For 9 crystals of space group I4/mmm, the volume per atom and density listed here come from calculations with MACE-MPA-0, carried out in MACE. One column stands apart: the mean atomic mass is read off the formula, not obtained from the calculations.

```
crystal     mean atomic mass (u)  volume per atom (Å³)  density (g/cm³)
Zr3HfO8                    48.35                  11.3            7.105
Sc2TeO2                    49.90                  16.3            5.076
Nd2CoO4                    58.77                  13.2            7.395
La3Ni2B2N3                 59.78                  14.3            6.956
Cu3Ge                      65.82                  12.9            8.502
LuPd2Si2                   88.80                  16.7            8.838
Zr2Cd                      98.29                  22.5            7.243
LaIr2Si2                  115.90                  17.8           10.829
NdAu2Si2                  118.87                  19.5           10.146
```

As a rule, crystals with a larger volume per atom here also have a higher mean atomic mass, though the pattern is not without exceptions. The comparison between Sc2TeO2 and Cu3Ge breaks the pattern. The volume per atom is 16.3 Å³ for Sc2TeO2 and 12.9 Å³ for Cu3Ge, but the mean atomic mass of Sc2TeO2, 49.90 u, is lower than the 65.82 u found for Cu3Ge. Taken as a group, the 3 crystals that contain oxygen reach an average volume per atom of 13.6 Å³, whereas the rest average 17.3 Å³.